# Results for crystals that contain tungsten: mean nearest-neighbour distance, bulk modulus and Poisson's ratio

For each of 15 crystals that contain tungsten, the table gives the mean nearest-neighbour distance, bulk modulus and Poisson's ratio as calculated with PET-MAD-S 1.6+D3(BJ) in UPET.

| crystal | structure | mean nearest-neighbour distance (Å) | bulk modulus (GPa) | Poisson's ratio |
|---|---|---|---|---|
| W3MoO8 | Imm2 | 2.03 | 95 | 0.242 |
| Al3Ga3WO12 | R3 | 1.88 | 228 | 0.302 |
| W3MoS2O6 | Cm | 2.09 | 114 | 0.298 |
| W3MoTe4Se4 | Pmm2 | 2.58 | 36 | 0.237 |
| WMoSe3S | Pm | 2.46 | 48 | 0.210 |
| W2TeSe3 | P2_1/m | 2.56 | 42 | 0.229 |
| AlInAg2W4O16 | P2 | 1.88 | 111 | 0.346 |
| WMoTe2S2 | Cm | 2.51 | 52 | 0.204 |
| W2SnSe2S4 | Cm | 2.46 | 48 | 0.235 |
| LiWBiO6 | Imma | 2.00 | 99 | 0.211 |
| W2Mo2Te5S3 | Pm | 2.53 | 35 | 0.226 |
| W2TeSe3 | C2/m | 2.56 | 42 | 0.273 |
| Cu2WSe2S2 | Cmm2 | 2.28 | 27 | 0.252 |
| Mg3WO6 | R-3 | 1.94 | 146 | 0.286 |
| W4TeS7 | Cm | 2.43 | 53 | 0.234 |

Crystals with a higher bulk modulus mostly have a smaller mean nearest-neighbour distance. The tendency does not hold for WMoTe2S2 and Cu2WSe2S2. With 52 GPa against 27 GPa, WMoTe2S2 has the higher bulk modulus, but its mean nearest-neighbour distance, 2.51 Å, is larger than that of Cu2WSe2S2, 2.28 Å. I found a further exception in W3MoS2O6 and LiWBiO6. The bulk modulus of W3MoS2O6 is higher (114 GPa versus 99 GPa for LiWBiO6), but its mean nearest-neighbour distance is larger than that of LiWBiO6 (2.09 Å versus 2.00 Å). The bulk modulus is highest for Al3Ga3WO12 (228 GPa) and lowest for Cu2WSe2S2 (27 GPa). Averaged over the 6 crystals that contain oxygen, the bulk modulus is 132 GPa. For the rest it is 43 GPa.